MACE calculations with MACE-MPA-0 gave the longitudinal speed of sound and volume per atom of the 15 crystals of four elements in the table.

```
crystal            longitudinal speed of sound (km/s)  volume per atom (Å³)
Mn5Co3NiPt (P4mm)                                 5.6                12.720
MgCdSeS (Pmm2)                                    4.2                26.664
ZrCrSiN3 (P3m1)                                   7.0                 9.570
HfTaNbRu3 (P4mm)                                  4.3                16.433
Sr2LaRuO6 (R-3)                                   5.4                15.121
MgHfIn2O6 (P-3m1)                                 5.5                12.999
Sr2HfTiO6 (C2/m)                                  6.5                13.082
NbVCS (R3m)                                       6.1                12.850
Ga2InAs2P (I-4m2)                                 4.6                24.589
Fe5CoNi2B8 (Pm)                                   7.6                 7.820
Al4In2Sb3As3 (Cm)                                 4.4                28.219
Sc2SnPbO6 (R-3)                                   5.9                14.649
Ca6Sb2AsN (Fm-3m)                                 4.9                27.241
NiSnBi2O6 (R3)                                    4.4                13.520
AlGaSbAs (P3m1)                                   4.5                26.492
```

The highest longitudinal speed of sound belongs to Fe5CoNi2B8, at 7.6 km/s, and the lowest longitudinal speed of sound to MgCdSeS, at 4.2 km/s. Sorting by volume per atom roughly reverses the order by longitudinal speed of sound, with lower longitudinal speeds of sound mostly among crystals of larger volume per atom. An exception: Ca6Sb2AsN has a larger volume per atom than HfTaNbRu3 (27.241 Å³ against 16.433 Å³), yet its longitudinal speed of sound is higher (4.9 km/s against 4.3 km/s). The 4 crystals that contain arsenic have a mean longitudinal speed of sound of 4.6 km/s, the others one of 5.7 km/s.